## Calculated minimum direct gap and electron affinity of films that contain phosphorus

The following table gives calculated values for the minimum direct gap and electron affinity of 6 films that contain phosphorus. All values come from AM05 calculations performed in Quantum ESPRESSO. All calculations start from geometries that had been relaxed with PBE.

```
crystal         crystal structure                    film  minimum direct gap (eV)  electron affinity (eV)
Al2GaAs2P(010)                 Cm                   6.0 Å                    0.665                     4.9
Al5As3P2(110)                   –  10 Å, P at the surface                    1.225                     4.6
GaBPN(11-20)                  R3m                   9.6 Å                    0.865                     4.2
Al2InAs2P(100)               Imm2                   8.2 Å                    1.534                     4.0
AlP(10-10)               wurtzite                  16.8 Å                    1.856                     3.8
Al6As5P(10-10)               P31m                  12.0 Å                    1.648                     3.8
```

A larger minimum direct gap is usually accompanied by a smaller electron affinity in this table. Not every pair follows the trend. Al5As3P2(110), whose minimum direct gap is larger than that of GaBPN(11-20) (1.225 eV versus 0.865 eV), has an electron affinity of 4.6 eV, which is larger than the 4.2 eV found for GaBPN(11-20). At the upper end of the range of minimum direct gaps stands AlP(10-10) with 1.856 eV, and at the lower end Al2GaAs2P(010) with 0.665 eV.